Crystals of space group Pm-3n: density and lattice parameter a

9 crystals of space group Pm-3n, density and lattice parameter a. All values calculated with PET-OMAD-S in UPET 0.3.1.

```
crystal  density (g/cm³)  a (Å)
V3Sn                 7.7  4.898
V3Si                 6.0  4.644
Nb3Bi               10.8  5.310
V3Ge                 7.2  4.702
TaW3                18.5  5.086
V3Co                 7.3  4.588
Nb3In                9.0  5.264
Ti3Ir                9.2  4.955
V3Pb                 9.8  4.959
```

As a tendency, density is higher in crystals whose lattice parameter a is larger. Nb3In and V3Pb depart from this. The lattice parameter a of Nb3In is larger (5.264 Å against 4.959 Å), but its density is lower (9.0 g/cm³ against 9.8 g/cm³). Nb3Bi has the largest lattice parameter a in the table (5.310 Å), V3Co the smallest (4.588 Å). Of the crystals listed, 5 contain vanadium. Their mean lattice parameter a is 4.758 Å, against 5.154 Å for the others.